This table contains band gap, formation energy and mean nearest-neighbour distance of 14 crystals that contain oxygen. The values come from vdW-DF-C09 calculations run in SIESTA.

| crystal | band gap (eV) | formation energy (eV/atom) | mean nearest-neighbour distance (Å) |
|---|---|---|---|
| WO2 (P2_1/c) | 0.0 | −1.926 | 2.03 |
| MgZn2O3 (P3m1) | 1.4 | −2.024 | 1.98 |
| TiAl2Bi3O9 (P4/mmm) | 0.0 | −2.320 | 2.05 |
| BaSbO3 (R-3) | 0.4 | −2.333 | 2.21 |
| AlInO3 (Cm) | 1.7 | −2.346 | 1.91 |
| Sr2TaS2O2 (Imm2) | 0.0 | −2.450 | 2.33 |
| TaWO4 (I-4m2) | 0.0 | −2.461 | 1.99 |
| Ba2TaBiO6 (P2_1/c) | 0.0 | −2.718 | 2.19 |
| KTaO3 (R3m) | 2.0 | −2.974 | 2.16 |
| Ca3NbVO8 (Cm) | 3.5 | −3.118 | 1.90 |
| Sr2HfSnO6 (P4/mmm) | 2.3 | −3.151 | 2.21 |
| BaZrAl2O6 (P4/mmm) | 1.6 | −3.239 | 2.01 |
| Ba3LaTaAl3O12 (Amm2) | 0.0 | −3.411 | 2.10 |
| HfO2 (fluorite) | 3.7 | −3.777 | 2.18 |

The mean nearest-neighbour distance ranges from 1.90 Å for Ca3NbVO8 to 2.33 Å for Sr2TaS2O2. Sorting the entries by formation energy does not produce any clear trend in mean nearest-neighbour distance.